Comparing maximum zone-centre phonon frequency without LO shift, lattice parameter a and formation energy across crystals with the half-Heusler structure

For 8 crystals with the half-Heusler structure, we compute the maximum zone-centre phonon frequency without LO shift, lattice parameter a and formation energy with PBEsol, using VASP, and collect the results in the table below. The mean atomic mass does not come from the calculations. It follows directly from the chemical formula.

```
crystal	max. phonon at Γ, no LO shift (cm⁻¹)	a (Å)	mean atomic mass (u)	formation energy (eV/atom)
YGaPb	159.72	6.8241	121.94	-0.2214
LuPdSb	161.46	6.4361	134.38	-1.0769
HfGaAu	176.11	6.1815	148.39	-0.5328
MgAuSb	198.10	6.4507	114.35	-0.4506
MgNiBi	230.89	6.1792	97.33	-0.2300
LiAgO	261.19	5.3082	43.60	-0.6792
ZrSeO	263.40	5.9279	62.06	-1.5157
TiSeO	268.70	5.6598	47.61	-1.1298
```

Crystals with a higher maximum zone-centre phonon frequency without LO shift tend to have a smaller lattice parameter a. Compared with LuPdSb, MgAuSb goes against the trend. It has a higher maximum zone-centre phonon frequency without LO shift, 198.10 cm⁻¹ instead of 161.46 cm⁻¹, and still its lattice parameter a of 6.4507 Å is larger than the 6.4361 Å of LuPdSb.